Using VASP 6.6.1 with PBEsol, we computed the heat capacity at 300 K, Grüneisen parameter and mean nearest-neighbour distance for a set of 8 crystals that contain sulfur, listed in the table that follows.

| crystal | structure | isobaric heat capacity at 300 K (J/(K·mol of atoms)) | Grüneisen parameter at 300 K | mean nearest-neighbour distance (Å) |
|---|---|---|---|---|
| NbCu3S4 | P-43m | 22.6 | 0.85 | 2.32 |
| MgZnSeS | P3m1 | 22.9 | 0.63 | 2.38 |
| Cd2SeS | Cm | 23.7 | 0.33 | 2.56 |
| LuS | rock salt | 23.6 | 1.86 | 2.66 |
| RbYS2 | R-3m | 23.9 | 1.36 | 2.88 |
| SnPb2Se2S | I4mm | 25.4 | 2.22 | 2.95 |
| CsK2La3S6 | C2/m | 24.2 | 1.36 | 2.97 |
| K4SeS | P4/mmm | 25.1 | 1.33 | 3.22 |

Among these crystals, K4SeS has the largest mean nearest-neighbour distance, at 3.22 Å, while NbCu3S4 has the smallest mean nearest-neighbour distance, at 2.32 Å. Sorting the table by heat capacity at 300 K shows that the mean nearest-neighbour distance mostly increases along with it, in the sense that a higher heat capacity at 300 K tends to go with a larger mean nearest-neighbour distance. Not every crystal fits, though. Cd2SeS has a heat capacity at 300 K of 23.7 J/(K·mol of atoms) against 23.6 J/(K·mol of atoms) for LuS, but its mean nearest-neighbour distance, at 2.56 Å, is smaller than the 2.66 Å of LuS.